# Films with (100) faces: minimum direct gap, ionisation energy and electron affinity

For each of 12 films with (100) faces, the table gives the minimum direct gap, ionisation energy and electron affinity as calculated with HSE06@PBE in GPAW. Before the calculations, the structures were relaxed using PBEsol.

```
crystal,crystal structure,film,minimum direct gap (eV),ionisation energy (eV),electron affinity (eV)
AlGa2In3P6(100),C2,12.0 Å,1.9,5.79,3.897
CsRbO2(100),Imm2,6.3 Å,2.1,3.24,1.095
ZnCdO2(100),Pmn2_1,10.2 Å,2.2,7.17,5.008
MgZnHgTe3(100),Imm2,4.5 Å,2.5,5.71,3.214
Si5Ge(100),I-4m2,"3.9 Å, H-capped",2.9,5.48,2.593
MgCd2Se3(100),I-4m2,4.3 Å,3.0,6.47,3.481
YAlO3(100),Pnma,10.7 Å,5.2,7.57,2.335
BaTa2O6(100),Pbam,12.2 Å,5.3,7.05,2.492
RbC2N3(100),Pbcm,8.6 Å,5.7,7.02,1.363
ZrHfO4(100),Cmmm,13.7 Å,5.7,8.59,2.958
CsHF2(100),I4/mcm,12.2 Å,8.4,9.32,0.897
MgF2(100),rutile,9.3 Å,8.9,11.36,2.617
```

- The largest minimum direct gap belongs to MgF2(100) and the smallest minimum direct gap to AlGa2In3P6(100).
- On the whole, the ionisation energy rises with the minimum direct gap.
- Compare MgCd2Se3(100) with ZnCdO2(100): the minimum direct gap is 3.0 eV against 2.2 eV, so larger for MgCd2Se3(100), while the ionisation energy of MgCd2Se3(100) is lower, 6.47 eV against 7.17 eV.
- Similarly, RbC2N3(100) has a larger minimum direct gap than YAlO3(100), at 5.7 eV compared with 5.2 eV, while its ionisation energy is lower, at 7.02 eV compared with 7.57 eV.